## Volume per atom and density of crystals of three elements

This table contains 7 crystals of three elements with their volume per atom and density, calculated with MACE-MPA-0 in MACE 0.3.16. The mean atomic mass listed for each crystal follows directly from its formula.

| crystal | mean atomic mass (u) | volume per atom (Å³) | density (g/cm³) |
|---|---|---|---|
| Hf3VN4 (R-3m) | 80.31 | 10.969 | 12.157 |
| Ta3Al3N8 (Pm) | 52.56 | 13.290 | 6.567 |
| Zn3CdO4 (P3m1) | 46.57 | 13.461 | 5.745 |
| Y7ScO12 (Pm) | 42.96 | 13.048 | 5.468 |
| ZrNiSi4 (P2/c) | 43.71 | 15.333 | 4.734 |
| Ti2Al3Co (Pmm2) | 39.27 | 14.838 | 4.395 |
| CaZn3S4 (Amm2) | 45.56 | 23.879 | 3.168 |

The data show a general tendency for volume per atom to fall as density rises. One exception: density is 6.567 g/cm³ for Ta3Al3N8 and 5.468 g/cm³ for Y7ScO12, while volume per atom is 13.290 Å³ for Ta3Al3N8 and 13.048 Å³ for Y7ScO12, so the volume per atom of Ta3Al3N8 is larger despite its higher density. Ta3Al3N8 is denser than Y7ScO12 even though its volume per atom is larger. The reason is that its atoms are heavier on average: 52.56 u against 42.96 u. The largest volume per atom in the table is that of CaZn3S4 (23.879 Å³), the smallest that of Hf3VN4 (10.969 Å³).